### Sheets that contain oxygen: calculated electron affinity and ionisation energy

The table below lists 10 sheets that contain oxygen together with their electron affinity and ionisation energy, all of which were calculated with LDA in GPAW. It should be kept in mind that the geometries come from a prior relaxation with rev-vdW-DF2.

| crystal | form | electron affinity (eV) | ionisation energy (eV) |
|---|---|---|---|
| GeSiO3 | single layer | 1.858 | 6.07 |
| HfSnO3 | 2 layers | 2.667 | 5.20 |
| SnO | single layer | 3.184 | 5.67 |
| GeSn3O4 | 2 layers | 3.581 | 4.91 |
| TiGeO3 | 2 layers | 4.209 | 5.57 |
| BiIO | 2 layers | 5.090 | 6.50 |
| WO2 | 2 layers | 5.335 | 6.53 |
| MoBr2O2 | 2 layers | 5.888 | 6.81 |
| MoO3 | 3 layers | 7.081 | 8.56 |
| WMoO6 | 2 layers | 7.931 | 9.07 |

On the whole, the electron affinity and the ionisation energy rise together: where the electron affinity is larger, the ionisation energy is mostly higher too, with some exceptions. GeSn3O4 and GeSiO3 run against this tendency. GeSn3O4 has the larger electron affinity (3.581 eV against 1.858 eV), while its ionisation energy of 4.91 eV is lower than the 6.07 eV of GeSiO3.